The table lists the minimum optical phonon frequency, refractive index and mean nearest-neighbour distance of 6 crystals of space group Imm2, calculated with PBEsol in VASP.

```
crystal    min. optical phonon at Γ (cm⁻¹)  long-wavelength refractive index  mean nearest-neighbour distance (Å)
CaZn2SeS2                               42                              2.38                               2.3990
CaSi6N8                                -26                              2.15                               1.7632
YScInN3                                120                              3.09                               2.2860
LaScAl2O6                             -124                              2.15                               1.9579
LaLuAl2O6                              -62                              2.11                               1.9734
MgZn2Se3                                63                              2.52                               2.4615
```

Of all entries, the mean nearest-neighbour distance of MgZn2Se3 was largest (2.4615 Å), and that of CaSi6N8 was smallest (1.7632 Å). As a tendency, the minimum optical phonon frequency was higher for crystals with a larger mean nearest-neighbour distance. CaZn2SeS2 and YScInN3 did not follow this tendency. CaZn2SeS2 had the larger mean nearest-neighbour distance of the two (2.3990 Å against 2.2860 Å), but its minimum optical phonon frequency of 42 cm⁻¹ was lower than the 120 cm⁻¹ of YScInN3. The table gave phonon frequencies as computed, with imaginary frequencies written as negative values. Any negative entry therefore meant that the structure, as set up, was not stable. The calculations did not settle whether every crystal listed can be made. Some are known only on paper.